For 8 crystals that contain oxygen, the table gives the mean nearest-neighbour distance, minimum optical phonon frequency and maximum zone-centre phonon frequency without LO shift. These are calculated values, obtained with PET-OMat-S in UPET 0.3.1.

```
crystal    structure  mean nearest-neighbour distance (Å)  min. optical phonon at Γ (cm⁻¹)  max. phonon at Γ, no LO shift (cm⁻¹)
SrCoGe2O6       C2/c                               1.8727                            72.30                                   771
WMoO6          Fm-3m                               1.9105                          -182.31                                   964
Li2VZnO4       P-6m2                               1.9287                            61.94                                   726
LuScAl2O6      P-3m1                               1.9345                           103.13                                   785
LaAl2BiO6      I-42m                               2.0356                          -120.56                                   721
HfTiNb2O8       Pmmm                               2.0419                          -138.03                                   745
Ba2VSbO6      P4/mmm                               2.1868                            96.30                                   580
Ba2TaSbO6     P4/mmm                               2.2499                          -109.72                                   629
```

Of all the crystals listed, WMoO6 has the highest maximum zone-centre phonon frequency without LO shift (964 cm⁻¹) and Ba2VSbO6 the lowest (580 cm⁻¹). Crystals with a higher maximum zone-centre phonon frequency without LO shift mostly have a smaller mean nearest-neighbour distance, though the trend is not strict. The trend does not hold for WMoO6 and SrCoGe2O6. With 964 cm⁻¹ against 771 cm⁻¹, WMoO6 has the higher maximum zone-centre phonon frequency without LO shift, and still its mean nearest-neighbour distance, at 1.9105 Å, is larger than that of SrCoGe2O6, at 1.8727 Å. Negative values in the frequency table below are how imaginary phonon frequencies are listed. Where one appears, the structure is not stable as given. Not every crystal here is known to be makeable. Calculations like these cannot show that, and some of the crystals exist only on paper.